Numerical experiment: densities of states near the Fermi level of crystals of space group Immm

PBEsol calculations in SIESTA 5.4.2 supplied the densities of states near the Fermi level of the 11 crystals of space group Immm in the following table. Mean atomic masses were obtained from the formulae rather than computed.

```
crystal     mean atomic mass (u)  DOS within 0.2 eV of the Fermi level (states/eV per atom)
CrB4                        19.0                                                       0.10
Ca2CuO3                     31.9                                                       0.12
Co2NiSi6                    38.3                                                       0.23
Ni2RuSi6                    43.0                                                       0.24
Sr2CuO3                     47.8                                                       0.12
Zr2HfNb2N5                  61.7                                                       0.39
Ba2CuO3                     64.4                                                       0.12
BaY2PtO5                    65.6                                                       0.47
NbPSe                       67.6                                                       0.46
Ni2Pd                       74.6                                                       1.64
BiSbSe3                    113.5                                                       0.53
```

The density of states near the Fermi level and the mean atomic mass broadly go together: crystals whose density of states near the Fermi level is higher mostly have a higher mean atomic mass. Ni2RuSi6 and Ba2CuO3 do not fit the pattern. With 0.24 states/eV per atom, Ni2RuSi6 has a higher density of states near the Fermi level than Ba2CuO3 with 0.12 states/eV per atom, yet the mean atomic mass of Ni2RuSi6 (43.0 u) is lower than that of Ba2CuO3 (64.4 u). Averaged over the 3 crystals that contain nickel, the density of states near the Fermi level is 0.70 states/eV per atom, against 0.29 states/eV per atom for the others. The density of states near the Fermi level ranges from 0.10 states/eV per atom for CrB4 to 1.64 states/eV per atom for Ni2Pd.